**Arsenic-doped crystals that contain oxygen: calculated distance to the site's neighbours, change in volume per atom and gap between filled and empty levels**

Below are distance to the site's neighbours, change in volume per atom and gap between filled and empty levels for 9 arsenic-doped crystals that contain oxygen. All numbers come from PBEsol calculations run in Quantum ESPRESSO.

\begin{tabular}{lrrrrr}
\hline
crystal & crystal structure & defect & mean distance to neighbours (Å) & change in volume (\%) & gap between filled and empty levels (eV) \\
\hline
Ca3GeO & Imma & As-doped, cell of 30 atoms & 3.326 & -0.464 & 0.00 \\
La3YO6 & P3m1 & As-doped, cell of 30 atoms & 2.818 & 6.903 & 0.06 \\
SnO2 & I4\_1/amd & As-doped, cell of 30 atoms & 2.527 & 4.495 & 0.00 \\
BaSrTi2O6 & Pmm2 & As-doped, cell of 30 atoms & 2.462 & 9.112 & 0.00 \\
SiO2 & C2 & As-doped, cell of 36 atoms & 2.284 & 0.635 & 1.12 \\
Be5SO4 & R3m & As-doped, cell of 40 atoms & 2.081 & 0.273 & 0.00 \\
BaLi2MgP2O8 & P-3 & As-doped, cell of 42 atoms & 1.715 & 1.506 & 4.87 \\
TiP2O7 & Pa-3 & As-doped, cell of 40 atoms & 1.701 & 0.491 & 2.85 \\
NbPO5 & P4/nmm & As-doped, cell of 28 atoms & 1.693 & 1.885 & 3.27 \\
\hline
\end{tabular}

Broadly, where the distance to the site's neighbours is larger, the gap between filled and empty levels is smaller. As-doped La3YO6 and As-doped Be5SO4 go against this: As-doped La3YO6 has the larger distance to the site's neighbours (2.818 Å against 2.081 Å), yet its gap between filled and empty levels is larger, 0.06 eV against 0.00 eV.

Splitting the table, the 3 crystals that contain phosphorus give a mean gap between filled and empty levels of 3.66 eV, and the remaining ones 0.20 eV. The distance to the site's neighbours hardly separates As-doped BaLi2MgP2O8 (1.715 Å) from As-doped TiP2O7 (1.701 Å), yet the gap between filled and empty levels does: 4.87 eV against 2.85 eV.